# Shear modulus, minimum optical phonon frequency, density and volume per atom of crystals that contain cobalt

Below are shear modulus, minimum optical phonon frequency, density and volume per atom for 11 crystals that contain cobalt. The values come from MACE-MPA-0 calculations run in MACE.

```
crystal    structure  shear modulus (GPa)  min. optical phonon at Γ (cm⁻¹)  density (g/cm³)  volume per atom (Å³)
Co3CuTe4        P2/m                33.10                            44.29             8.34                  18.7
CoPt3Ge4          Pm                53.64                            53.82            12.20                  15.9
In4Co7Au        P2/m                45.92                            54.39            10.21                  14.5
CoAuSn        I4/mmm                21.03                            56.94            11.80                  17.6
Lu2CoIrC2       Pmmm                73.93                            66.84            11.60                  14.9
Co3Cu2Ru        Pmmm                77.09                            78.35             9.45                  11.9
CoPt            Imm2               105.55                            84.48            15.56                  13.6
MnCoPd2           Cm                53.49                            90.31             9.51                  14.3
Al2CoPt         P2_1                84.27                            97.25             9.49                  13.5
Nb2Co5Ir        Amm2               103.88                           101.87            10.95                  12.7
Co2NiCu         Imm2                77.76                           131.18             8.92                  11.2
```

Of all entries, CoPt shows the highest shear modulus (105.55 GPa) and CoAuSn the lowest (21.03 GPa). As a rule, where the shear modulus is higher, the volume per atom is smaller. The tendency does not always hold. For CoPt, the shear modulus is higher than for Co3Cu2Ru (105.55 GPa against 77.09 GPa), and still its volume per atom is larger (13.6 Å³ against 11.9 Å³).